The following table contains calculated density and lattice parameter a for 6 crystals of the Cu3Au type that contain platinum. The calculations used LDA as implemented in VASP. Values of the mean atomic mass were not calculated but follow from the composition stated in the formula.

| crystal | mean atomic mass (u) | density (g/cm³) | a (Å) |
|---|---|---|---|
| AgPt3 | 173 | 19.1 | 3.918 |
| ZnPt3 | 163 | 18.8 | 3.856 |
| TiPt3 | 158 | 18.0 | 3.881 |
| AlPt3 | 153 | 17.7 | 3.857 |
| PtRu3 | 125 | 15.3 | 3.782 |
| Ni3Pt | 93 | 13.6 | 3.567 |

The lattice parameter a is largest for AgPt3, at 3.918 Å, and smallest for Ni3Pt, at 3.567 Å. The lattice parameter a and the density tend to increase together across the table. TiPt3 departs from this tendency: its lattice parameter a is larger than that of ZnPt3 (3.881 Å against 3.856 Å), yet its density is lower (18.0 g/cm³ against 18.8 g/cm³).